Results for films that contain carbon: mean nearest-neighbour distance and surface energy

The table lists 12 films that contain carbon with their mean nearest-neighbour distance and surface energy. We calculated these values with PBE, using the unnamed plane-wave code.

```
crystal,crystal structure,film,mean nearest-neighbour distance (Å),surface energy (J/m²)
TiC(001),rock salt,4.3 Å,2.0970,1.769
VSiC2(11-20),P3m1,7.8 Å,1.8641,2.168
CoAuSe2C2(010),Pc,16.9 Å,1.9646,0.133
Hf2CN(010),C2/m,6.5 Å,2.1458,3.163
Si3GeSnC3(11-20),P3m1,5.1 Å,1.9190,1.022
HfTiMo2C4(010),C2/m,6.2 Å,2.0631,2.875
Ta6SiC5(100),C2/m,4.9 Å,2.1777,3.235
Ta6CN5(010),Amm2,13.7 Å,2.0536,3.170
Zr3HfNb2C3N3(10-10),P31m,9.5 Å,2.1595,2.807
Si4Ge2SnC3(11-20),R3m,5.3 Å,2.0246,0.754
GeC(11-20),R-3m,6.5 Å,1.7199,1.293
SnC(11-20),P3m1,3.6 Å,1.8552,0.600
```

Crystals with a larger mean nearest-neighbour distance tend to have a higher surface energy. The trend is not strict. An exception appears for CoAuSe2C2(010) and GeC(11-20). Their mean nearest-neighbour distances are 1.9646 Å and 1.7199 Å, so the mean nearest-neighbour distance of CoAuSe2C2(010) is larger. Their surface energies are 0.133 J/m² and 1.293 J/m², so the surface energy of CoAuSe2C2(010) is lower. A similar mean nearest-neighbour distance does not imply a similar surface energy here. VSiC2(11-20) and SnC(11-20) have mean nearest-neighbour distances of 1.8641 Å and 1.8552 Å but surface energies of 2.168 J/m² and 0.600 J/m².